Calculated effective hole mass and formation energy for crystals of four elements

Here, 9 crystals of four elements are listed with their effective hole mass and formation energy. Each value was computed with PBE in Quantum ESPRESSO 7.5. We should keep one limit in mind. These calculations cannot tell whether each crystal can actually be made. Some are only known on paper.

```
crystal,hole mass (mₑ),formation energy (eV/atom)
ZnAl4CdO8 (F-43m),0.9,-2.481
Al4GaAsP4 (Cm),0.3,-0.567
LaSc2BiO6 (R32),3.6,-2.868
CaSc2ZrO6 (R3),2.3,-3.396
Sc4GaInN6 (Pmmn),0.5,-1.178
Ba2TaBiS6 (Fm-3m),0.6,-1.199
AlGaCu2Se4 (P-3m1),0.6,-0.354
Li2TiWO6 (R3),1.9,-2.469
Y2ZrCdO6 (P2_1/c),1.3,-2.894
```

The formation energy and the effective hole mass seem to move in opposite directions. There may be exceptions to this. The trend does not hold for AlGaCu2Se4 and Sc4GaInN6. AlGaCu2Se4 has a formation energy of −0.354 eV/atom, while Sc4GaInN6 has −1.178 eV/atom. However, AlGaCu2Se4 has an effective hole mass of 0.6 mₑ, which is larger than the 0.5 mₑ of Sc4GaInN6.

Of all crystals in the table, LaSc2BiO6 has the largest effective hole mass, at 3.6 mₑ. Al4GaAsP4 has the smallest effective hole mass, at 0.3 mₑ. LaSc2BiO6 and Y2ZrCdO6 have nearly the same formation energy, −2.868 eV/atom and −2.894 eV/atom. Their effective hole mass, however, is clearly different: 3.6 mₑ against 1.3 mₑ.